**Results for crystals of space group R-3m: mean nearest-neighbour distance, minimum optical phonon frequency and elastic constant C13**

Calculations with PET-OMat-S in UPET gave the mean nearest-neighbour distance, minimum optical phonon frequency and elastic constant C13 of the 12 crystals of space group R-3m shown below. The mean atomic mass follows directly from each formula and is not a calculated quantity.

| crystal | mean nearest-neighbour distance (Å) | min. optical phonon at Γ (cm⁻¹) | mean atomic mass (u) | C13 (GPa) |
|---|---|---|---|---|
| Cs2ZrFe3F12 | 2.1583 | −174.2 | 42 | 17 |
| Co3Ge2Se2 | 2.3784 | −76.8 | 69 | 64 |
| Ca10As5Br4Cl | 2.9839 | 19.3 | 57 | 15 |
| AlGaCu | 2.4939 | 60.9 | 53 | 60 |
| Li5Zr2 | 2.7195 | 84.5 | 31 | 13 |
| YInP2 | 2.7911 | 85.0 | 66 | 47 |
| TiPdSi4 | 2.4846 | 102.9 | 44 | 79 |
| CrCo3 | 2.4829 | 104.7 | 57 | 57 |
| Al2Cu3Ru3 | 2.4962 | 106.6 | 68 | 124 |
| TaAlW2Mo4 | 2.7277 | 109.2 | 120 | 161 |
| Si5PbN8 | 1.8688 | 126.8 | 33 | 87 |
| TiW4 | 2.7341 | 152.4 | 157 | 195 |

The minimum optical phonon frequency and the elastic constant C13 broadly increase together across the table. Compare Li5Zr2 and Co3Ge2Se2. The minimum optical phonon frequency is higher for Li5Zr2 (84.5 cm⁻¹) than for Co3Ge2Se2 (−76.8 cm⁻¹), while the elastic constant C13 is lower for Li5Zr2 (13 GPa) than for Co3Ge2Se2 (64 GPa). The elastic constant C13 ranges from 13 GPa for Li5Zr2 to 195 GPa for TiW4.

A negative value in the frequency column marks an imaginary mode. Such a mode means that this form of the structure is not stable.